Results for crystals of four elements: bulk modulus and estimated Vickers hardness

The bulk modulus and estimated Vickers hardness given here for 10 crystals of four elements were obtained by calculation, with GFN1-xTB as the method and tblite 0.8.0 as the code.

| crystal | structure | bulk modulus (GPa) | estimated Vickers hardness (GPa) |
|---|---|---|---|
| Ga2In2AsN3 | Pm | 76.5 | 4.24 |
| Al4AsP2N | Pm | 71.1 | 4.73 |
| Ga3InSbAs3 | Cm | 59.5 | 3.55 |
| Ga5SbAs3P | R3m | 58.5 | 3.92 |
| AlGaIn2P4 | Pmm2 | 71.7 | 4.46 |
| AlGaInAs3 | P1 | 40.1 | 3.23 |
| B5SbAs2P2 | I-4m2 | 152.8 | 17.77 |
| Al3In2AsP4 | R3m | 66.8 | 4.05 |
| Ga2InAs2P | Imm2 | 64.7 | 4.39 |
| AlGaIn6P8 | Pm | 69.0 | 4.17 |

Looking at the bulk modulus column, B5SbAs2P2 stands at the top with 152.8 GPa, whereas AlGaInAs3, at 40.1 GPa, has the lowest bulk modulus of the table. Across the table, crystals with a higher bulk modulus mostly have a higher estimated Vickers hardness as well, although the link is not strict. The tendency does not hold for Ga2In2AsN3 and Al4AsP2N. Here the crystal with the higher bulk modulus is Ga2In2AsN3 (76.5 GPa against 71.1 GPa), but the estimated Vickers hardness of Ga2In2AsN3 (4.24 GPa) is lower than that of Al4AsP2N (4.73 GPa). Averaged over the 7 crystals that contain gallium, the bulk modulus is 62.9 GPa. For the rest of the table the mean is 96.9 GPa.